I ran PBEsol calculations in VASP 6.6.1 for 13 crystals that contain zinc, and the table gives their minimum direct gap and density. Not all of these crystals are known to be makeable, and some exist only on paper. Calculations like these do not settle that.

```
crystal	structure	minimum direct gap (eV)	density (g/cm³)
MgZn2S3	Pmn2_1	2.3	3.4
Mg3ZnSi2Ge2N8	P1	3.3	4.2
Zn5SnS6	P3m1	0.8	4.2
Mg2Zn2SiGeO8	Cm	2.1	4.2
Li2ZnCdF6	R3	3.8	4.6
ZnAlNO	Pmc2_1	2.3	4.6
MgZn2O3	I-4m2	1.4	4.7
Mg2Zn5O7	R3m	0.9	4.9
ZnSiO3	Imm2	2.5	5.4
KLuZnH6	P3m1	1.4	5.4
Zn2HgSeS2	P3m1	0.5	5.9
Zn2GeSnN4	Pc	0.8	6.4
La2TiZnO6	R-3	3.0	6.7
```

I see no clear connection between the minimum direct gap and the density of these crystals.